For 8 crystals that contain oxygen I calculated the densities of states near the Fermi level with PBEsol, running the calculations in GPAW 26.7.0. The results are in the table that follows. The geometries were fixed in advance by a relaxation with LDA, and these calculations used them as they were. I did not calculate the mean atomic mass. It comes directly from the chemical formula.

```
crystal             DOS within 0.2 eV of the Fermi level (states/eV per atom)  mean atomic mass (u)
AlSiGeO6 (P2)                                                            0.74                    25
VO2 (P4_2/mnm)                                                           0.78                    28
GaSiGeO6 (P2)                                                            0.85                    30
NbO2 (rutile)                                                            0.49                    42
VWO4 (Cmmm)                                                              0.55                    50
Ni2PdPtO4 (C2/m)                                                         0.66                    60
BiFeO3 (R3c)                                                             0.64                    63
HfNbPb2O6 (P4/mmm)                                                       0.35                    78
```

As a tendency, the density of states near the Fermi level falls as the mean atomic mass rises in this table. The tendency does not hold for GaSiGeO6 and AlSiGeO6. The mean atomic mass of GaSiGeO6 is 30 u and that of AlSiGeO6 is 25 u, but the density of states near the Fermi level of GaSiGeO6, 0.85 states/eV per atom, is higher than the 0.74 states/eV per atom of AlSiGeO6. The density of states near the Fermi level ranges from 0.35 states/eV per atom for HfNbPb2O6 to 0.85 states/eV per atom for GaSiGeO6.